The calculations cover 6 crystals that contain strontium. They were run with LDA in VASP 6.6.1. The table collects the resulting minimum direct gaps. These calculations use structures that were relaxed with r2SCAN. Mean atomic mass needs no calculation of the crystal. The formula fixes it. These results do not tell us which crystals can be made. Some of the crystals exist only on paper.

```
crystal	structure	minimum direct gap (eV)	mean atomic mass (u)
SrTiAl2O6	P4/mmm	0.834	28.54
SrBi2O6	P-31m	1.504	66.84
SrS	rock salt	2.748	59.84
Sr3ZrHf2O9	P4/mmm	3.670	57.00
BaSrZrSnO6	F-43m	4.192	53.09
SrF2	fluorite	6.658	41.87
```

The minimum direct gap does not follow the mean atomic mass in any clear way. Neither rises nor falls with the other. The minimum direct gap is largest for SrF2 (6.658 eV). It is smallest for SrTiAl2O6 (0.834 eV).